# Calculated band gap and ionisation energy for a set of films that contain nitrogen

The table below collects the band gap and ionisation energy of 7 films that contain nitrogen, all of which were calculated at the HSEsol level with VASP. The structures had been optimised beforehand with PBEsol, a different method from that of the present calculations.

```
crystal,crystal structure,film,band gap (eV),ionisation energy (eV)
SiGeN2O(010),Cm,6.0 Å,3.3,7.6
Ga3AlN4(010),Cm,6.3 Å,3.3,6.7
LuCuIN(11-20),P3m1,3.7 Å,2.8,5.0
AlGaPN(11-20),P3m1,5.2 Å,2.0,5.9
AlIn2P2N(11-20),P3m1,7.7 Å,1.6,5.8
Y2ScAlN4(010),C2/m,8.1 Å,1.6,3.6
ScInN2(110),P4/mmm,11.4 Å,0.9,4.3
```

The data suggest that the ionisation energy is generally higher in crystals whose band gap is larger. One departure from the trend concerns LuCuIN(11-20) and AlGaPN(11-20). Although the band gap of LuCuIN(11-20) is larger, at 2.8 eV compared with 2.0 eV, its ionisation energy is lower, 5.0 eV against 5.9 eV.